## Computed minimum direct gaps in crystals that contain sulfur

For 6 crystals that contain sulfur, we collect here the minimum direct gaps as obtained from HSE06 calculations carried out in PySCF. All calculations start from crystal structures that were first relaxed with PBEsol. The mean atomic mass simply reflects the formula of each crystal and is not a calculated result.

| crystal | mean atomic mass (u) | minimum direct gap (eV) |
|---|---|---|
| Cd3TeSeS (P3m1) | 95.98 | 0.56 |
| LiGaS2 (P-3m1) | 35.20 | 2.98 |
| TlBiS2 (R-3m) | 119.37 | 0.67 |
| Cd4Te2SeS (Pm) | 101.98 | 0.75 |
| CaS (rock salt) | 36.07 | 4.48 |
| Cd4TeSe2S (Pmm2) | 95.91 | 1.16 |

The mean atomic mass and the minimum direct gap broadly move in opposite directions: where the mean atomic mass is higher, the minimum direct gap is usually smaller. Among the departures from this tendency is TlBiS2. Its mean atomic mass of 119.37 u exceeds the 95.98 u of Cd3TeSeS, whereas its minimum direct gap (0.67 eV) is larger than the 0.56 eV found for Cd3TeSeS.

These results do not establish that each crystal can actually be made. Some of the structures considered exist only on paper.